## Crystals that contain rhenium: maximum zone-centre phonon frequency without LO shift, elastic constant C11 and Poisson's ratio

The following table gathers 11 crystals that contain rhenium. For each of them, the maximum zone-centre phonon frequency without LO shift, elastic constant C11 and Poisson's ratio were obtained by calculation with PET-MAD-S 1.6 in UPET 0.3.1.

```
crystal            max. phonon at Γ, no LO shift (cm⁻¹)  C11 (GPa)  Poisson's ratio
ReMoO6 (P4mm)                                    900.47        339           0.2784
ReW7 (P-4m2)                                     233.62        475           0.2843
NbRe3Te4S4 (R3m)                                 387.47        116           0.3207
TiRe3Te4S4 (R3m)                                 407.04        119           0.3147
ReWO6 (P4/mmm)                                   898.23        622           0.2765
Re3MoTe4S4 (R3m)                                 391.43        124           0.2975
ReO3 (ReO3 type)                                 703.41        619           0.2809
TaRe3Te4S4 (R3m)                                 391.03        121           0.3126
MgReN2 (P6_3/mmc)                                679.19        456           0.2195
AlRe3 (Fm-3m)                                    314.80        316           0.4011
Re3WTe4S4 (R3m)                                  397.77        130           0.2945
```

The highest Poisson's ratio in the table belongs to AlRe3 (0.4011), the lowest to MgReN2 (0.2195). As a broad tendency, the crystals with the higher Poisson's ratio are those with the lower elastic constant C11, but the tendency admits exceptions. Compare AlRe3 with TaRe3Te4S4. The Poisson's ratio is 0.4011 for AlRe3 and 0.3126 for TaRe3Te4S4, so that of AlRe3 is higher. Even so, the elastic constant C11 of AlRe3, 316 GPa, is higher than that of TaRe3Te4S4, 121 GPa. ReMoO6 and ReWO6 have nearly the same Poisson's ratio, 0.2784 and 0.2765, but clearly different elastic constant C11: 339 GPa for ReMoO6 and 622 GPa for ReWO6.